Below you'll find 16 crystals that contain oxygen with their volume per atom, maximum atomic spin moment, formation energy and density of states near the Fermi level. These are calculated values. The method was PBEsol, run in VASP 6.6.1.

```
crystal            structure  volume per atom (Å³)  max. spin moment of an atom (μB)  formation energy (eV/atom)  DOS within 0.2 eV of the Fermi level (states/eV per atom)
NdIrO3      cubic perovskite                12.329                               3.1                     −1.6806                                                      1.531
CoPbSeO                 Cmcm                18.216                               2.2                     −0.4822                                                      0.587
HfFeNO                   R3m                10.812                               2.9                     −1.5426                                                      0.509
SrRuO3                P4/mbm                11.947                               1.2                     −1.9038                                                      0.493
BaFe2SnO6                R32                11.285                               2.7                     −1.6192                                                      0.434
Zn3CuO4                 P3m1                11.694                               0.2                     −1.2092                                                      0.407
MgZn2CuO4                 Cm                11.740                               0.6                     −1.4988                                                      0.383
CrWSbO                P4/nmm                18.797                               3.0                     −0.4456                                                      0.380
NaLaTaFeO6             F-43m                11.314                               0.9                     −2.5442                                                      0.378
Mg2CdCuO4                 Pm                12.716                               0.6                     −1.6549                                                      0.375
La2FeO4               I4/mmm                13.012                               2.6                     −2.7778                                                      0.323
Ti2FeSeO3                 Cm                12.186                               2.7                     −1.9951                                                      0.307
ZrRuPb2O6              Fm-3m                13.069                               1.4                     −1.8108                                                      0.304
NiAg2GeO4               Pmm2                11.688                               0.5                     −0.8669                                                      0.299
BaMn2SnO6             P4/mmm                11.307                               2.9                     −1.8716                                                      0.228
MnGa2PbO6              P-6m2                12.127                               3.5                     −1.2735                                                      0.152
```

For maximum atomic spin moment, MnGa2PbO6 is at the top with 3.5 μB. Zn3CuO4 is at the bottom with 0.2 μB. Maximum atomic spin moment and volume per atom don't seem to be related here in any clear way.